**Formation energy, volume per atom and density of crystals that contain aluminium**

For 8 crystals that contain aluminium, the formation energy, volume per atom and density given here were calculated with PBEsol, using VASP 6.6.1.

```json
[
  {"crystal": "LuScAl2O6", "structure": "I-42m", "formation energy (eV/atom)": -3.27, "volume per atom (Å³)": 9.6, "density (g/cm³)": 6.420},
  {"crystal": "Sc5Al3N8", "structure": "C2/m", "formation energy (eV/atom)": -1.74, "volume per atom (Å³)": 10.2, "density (g/cm³)": 4.269},
  {"crystal": "V4Al2CO", "structure": "P-3m1", "formation energy (eV/atom)": -0.82, "volume per atom (Å³)": 11.5, "density (g/cm³)": 5.170},
  {"crystal": "Al3Ga3As4N2", "structure": "P3m1", "formation energy (eV/atom)": -0.27, "volume per atom (Å³)": 18.5, "density (g/cm³)": 4.626},
  {"crystal": "Al9NiAgIr", "structure": "P4mm", "formation energy (eV/atom)": -0.21, "volume per atom (Å³)": 14.8, "density (g/cm³)": 5.609},
  {"crystal": "Al2Cu5Ag", "structure": "R-3m", "formation energy (eV/atom)": -0.13, "volume per atom (Å³)": 12.8, "density (g/cm³)": 7.797},
  {"crystal": "Mn2AlAu", "structure": "P4/mmm", "formation energy (eV/atom)": -0.07, "volume per atom (Å³)": 14.5, "density (g/cm³)": 9.552},
  {"crystal": "AlInGe", "structure": "P6_3/mmc", "formation energy (eV/atom)": 0.17, "volume per atom (Å³)": 22.0, "density (g/cm³)": 5.384}
]
```

Taken as a whole, the table shows a tendency for the formation energy to be higher in crystals whose volume per atom is larger. Not every pair follows the pattern. For Al3Ga3As4N2 and Al2Cu5Ag, the volumes per atom are 18.5 Å³ and 12.8 Å³, so Al3Ga3As4N2 has the larger volume per atom, yet the formation energies are −0.27 eV/atom and −0.13 eV/atom, and the formation energy of Al3Ga3As4N2 is the lower one. The volume per atom is largest for AlInGe and smallest for LuScAl2O6, with values of 22.0 Å³ and 9.6 Å³.